Calculated density, effective electron mass and lattice parameter c of crystals of space group P31m that contain phosphorus

Listed in the table are the density, effective electron mass and lattice parameter c of 16 crystals of space group P31m that contain phosphorus, computed with PBE using the VASP code.

| crystal | density (g/cm³) | electron mass (mₑ) | c (Å) |
|---|---|---|---|
| Al3In3Sb2As3P | 4.568 | 0.040 | 7.0434 |
| GaIn5P6 | 4.517 | 0.053 | 6.8140 |
| Al3In3SbAs3P2 | 4.379 | 0.058 | 6.9177 |
| Al2GaIn3As3P3 | 4.360 | 0.060 | 6.8151 |
| AlIn5P6 | 4.292 | 0.076 | 6.8097 |
| Ga6P5N | 4.269 | 0.106 | 6.1940 |
| AlGa2In3P6 | 4.090 | 0.108 | 6.6689 |
| Ga6PN5 | 5.514 | 0.136 | 5.4261 |
| Ca3Zn6BiAs3P2 | 5.125 | 0.142 | 7.0864 |
| Al6As3P2N | 3.222 | 0.175 | 6.2696 |
| Al3GaIn2P5N | 3.740 | 0.177 | 6.3026 |
| AlGa2B3P3N3 | 3.885 | 0.262 | 5.3773 |
| Al6AsP5 | 2.548 | 0.326 | 6.4219 |
| AlB5P5N | 2.920 | 0.336 | 5.3434 |
| B6P5N | 3.033 | 0.339 | 5.1336 |
| Al5GaAs3P3 | 3.259 | 0.347 | 6.5187 |

Crystals with a higher density tend to have a smaller effective electron mass, although the trend is not strict. Look at Ga6PN5 and Al3In3SbAs3P2 to see that the rule is not strict: Ga6PN5 has a higher density (5.514 g/cm³ against 4.379 g/cm³), but a larger effective electron mass (0.136 mₑ against 0.058 mₑ). Ca3Zn6BiAs3P2 and Al2GaIn3As3P3 likewise do not follow this pattern. With 5.125 g/cm³, Ca3Zn6BiAs3P2 has a higher density than Al2GaIn3As3P3, which has 4.360 g/cm³, but the effective electron mass of Ca3Zn6BiAs3P2 (0.142 mₑ) is larger than that of Al2GaIn3As3P3 (0.060 mₑ). It helps to split the table in two. Of the crystals, 3 contain boron, and their mean effective electron mass is 0.312 mₑ, whereas the other crystals have a mean of 0.139 mₑ. In density, Al6As3P2N and Al5GaAs3P3 hardly differ (3.222 g/cm³ and 3.259 g/cm³). In effective electron mass, on the other hand, they are clearly different (0.175 mₑ and 0.347 mₑ).